Calculated lattice parameter c, band gap and mean nearest-neighbour distance of crystals of space group P-42m

Calculated lattice parameter c, band gap and mean nearest-neighbour distance are given for 12 crystals of space group P-42m, using WC as implemented in SIESTA.

```
crystal      c (Å)  band gap (eV)  mean nearest-neighbour distance (Å)
Cu2AuAsS4   5.2812           0.00                                 2.31
Zn2CdP2     5.8690           0.00                                 2.47
Ag2AuAsS4   5.6914           0.00                                 2.38
Li2AuAsS4   5.4877           0.17                                 2.32
Zr2HfTiSe8  6.4072           0.20                                 2.57
Zr2HfTiS8   6.1009           0.53                                 2.44
Al4SbAs2P   5.7744           0.57                                 2.47
Al4Sb2AsP   5.9038           0.61                                 2.50
MgZn2CdSe4  5.9460           1.33                                 2.52
Mg2ZnCdSe4  5.9110           1.64                                 2.53
Zr2HfTiO8   5.0471           3.36                                 1.99
ZrHf2TiO8   5.0512           3.36                                 1.99
```

Down the group in the series Zr2HfTiO8 1.99 Å, Zr2HfTiS8 2.44 Å, Zr2HfTiSe8 2.57 Å, mean nearest-neighbour distance rises at each step. In general, lattice parameter c and mean nearest-neighbour distance rise together in this set. An exception is Zr2HfTiS8, whose lattice parameter c of 6.1009 Å exceeds that of Al4Sb2AsP (5.9038 Å), yet whose mean nearest-neighbour distance (2.44 Å) is smaller than that of Al4Sb2AsP (2.50 Å).